Calculated volume per atom and density of crystals that contain arsenic

For 17 crystals that contain arsenic, the volume per atom and density were calculated with optB88-vdW using SIESTA, and the results are given below. Mean atomic masses come from the formulas, not from the calculations.

```
crystal        structure  volume per atom (Å³)  mean atomic mass (u)  density (g/cm³)
Al4AsN3               Cm                 13.51                  28.1              3.5
GaAs3N4             P3m1                 16.30                  43.8              4.5
Mg3As2              C2/m                 21.80                  44.6              3.4
BeSiAs2            P-6m2                 18.80                  46.7              4.1
AlAs         zinc blende                 23.92                  51.0              3.5
NaFeAs            P4/nmm                 17.37                  51.3              4.9
Ga4AsP3             Amm2                 21.98                  55.8              4.2
Al2GaAs3            P3m1                 23.99                  58.1              4.0
AlGa2As3            P3m1                 24.10                  65.2              4.5
Al2InAs3            P3m1                 25.84                  65.6              4.2
As4SeS             P-3m1                 22.59                  68.5              5.0
Tl2SnAs2S6           P-3                 26.76                  79.1              4.9
YAs            rock salt                 24.67                  81.9              5.5
GaInAs2             P3m1                 26.95                  83.6              5.2
Ga2SbAs            P-4m2                 23.04                  84.0              6.1
In4As3P             Amm2                 29.18                  89.4              5.1
Ga2In2SbAs3          R3m                 28.75                  89.5              5.2
```

- In4As3P has the largest volume per atom, 29.18 Å³, while Al4AsN3 has the smallest, 13.51 Å³.
- A higher mean atomic mass is, as a rule, accompanied by a larger volume per atom.
- Compare Ga2SbAs and Al2InAs3: the mean atomic mass is 84.0 u for Ga2SbAs and 65.6 u for Al2InAs3, while the volume per atom is 23.04 Å³ and 25.84 Å³. So the crystal with the higher mean atomic mass here has the smaller volume per atom.
- As4SeS and Al2GaAs3 also break the tendency: As4SeS has the higher mean atomic mass (68.5 u against 58.1 u), yet its volume per atom is smaller (22.59 Å³ against 23.99 Å³).
- AlAs and NaFeAs have nearly the same mean atomic mass, 51.0 u and 51.3 u, but clearly different volumes per atom, 23.92 Å³ and 17.37 Å³.